The table below lists the change in volume per atom, distance to the site's neighbours and maximum gap near the Fermi level of 11 point defects in crystals that contain zinc, all of which were calculated with r2SCAN in the unnamed plane-wave code.

```
crystal     crystal structure                      defect  change in volume (%)  mean distance to neighbours (Å)  max. gap near the Fermi level (eV)
ZnTe                   P6_422                    8.33% Hg                 1.789                             2.84                               0.738
Zn2CdHgS4                P3m1  Sb-doped, cell of 32 atoms                 3.414                             2.71                               0.776
Zn2CdTe3               P6_3mc  Al-doped, cell of 36 atoms                 1.144                             2.71                               1.135
ZnGeAs2                 I-42d  Te-doped, cell of 32 atoms                 2.755                             2.68                               0.465
ZnGeP2                  I-42d  In-doped, cell of 40 atoms                 1.591                             2.52                               1.445
Cu2ZnSnSe4                I-4  Li-doped, cell of 40 atoms                -1.307                             2.50                               0.238
ZnAlInSe4                 I-4  As-doped, cell of 35 atoms                -0.117                             2.49                               1.594
Mg2ZnCdO4                Amm2  Bi-doped, cell of 32 atoms                 1.089                             2.24                               2.200
MgZnSn2O6                  R3  Sb-doped, cell of 40 atoms                 0.960                             2.04                               2.460
ZnS               zinc blende   B-doped, cell of 54 atoms                -1.147                             2.01                               2.491
Mg3Zn2O5                 Immm   B-doped, cell of 50 atoms                 0.910                             1.88                               3.018
```

Within the table, ZnTe with 8.33% Hg has the largest distance to the site's neighbours, at 2.84 Å, while B-doped Mg3Zn2O5 has the smallest, at 1.88 Å. On the whole, the maximum gap near the Fermi level is smaller where the distance to the site's neighbours is larger, even if not every pair of crystals follows this pattern. An exception to the trend appears when Al-doped Zn2CdTe3 is compared with Li-doped Cu2ZnSnSe4. The distance to the site's neighbours of Al-doped Zn2CdTe3, 2.71 Å, is larger than that of Li-doped Cu2ZnSnSe4, 2.50 Å, and still its maximum gap near the Fermi level is larger, 1.135 eV against 0.238 eV. If only the 3 crystals that contain oxygen are considered, the average distance to the site's neighbours is 2.05 Å, whereas the other crystals give an average of 2.56 Å. In-doped ZnGeP2 and Li-doped Cu2ZnSnSe4 have nearly the same distance to the site's neighbours, 2.52 Å and 2.50 Å, but clearly different values of maximum gap near the Fermi level, namely 1.445 eV and 0.238 eV.